Table of crystals of space group R32 with band gaps

Below are 14 crystals of space group R32. Their band gaps were calculated with SCAN. The program was VASP. The crystal structures were relaxed beforehand with PBEsol. Note the difference between the columns. The mean atomic mass follows from the formula, not from the calculations.

```
crystal    mean atomic mass (u)  band gap (eV)
Co5Pd                     66.85          0.000
LaFe2BiO6                 55.56          0.000
Pb5P                     177.83          0.000
Pb5As                    185.15          0.000
Pb5Sb                    192.96          0.000
Pb5Bi                    207.50          0.000
CrAlWN3                   50.81          0.485
LiNb2AgO6                 39.66          1.585
LaAl2BiO6                 49.78          3.005
AlInO3                    37.96          3.127
MgGeO3                    28.99          3.597
La3AlO6                   53.97          4.172
LaYGa2O6                  46.33          4.541
ScAlO3                    23.99          5.041
```

Split the table into two groups. The 8 crystals that contain oxygen have a mean band gap of 3.134 eV. The rest have a mean of 0.081 eV. As a rule, a larger band gap goes with a lower mean atomic mass in this table. The tendency does not hold for La3AlO6 and LiNb2AgO6. The band gap of La3AlO6 is 4.172 eV, that of LiNb2AgO6 is 1.585 eV. The mean atomic mass of La3AlO6 is 53.97 u, that of LiNb2AgO6 is 39.66 u, so it is higher for La3AlO6.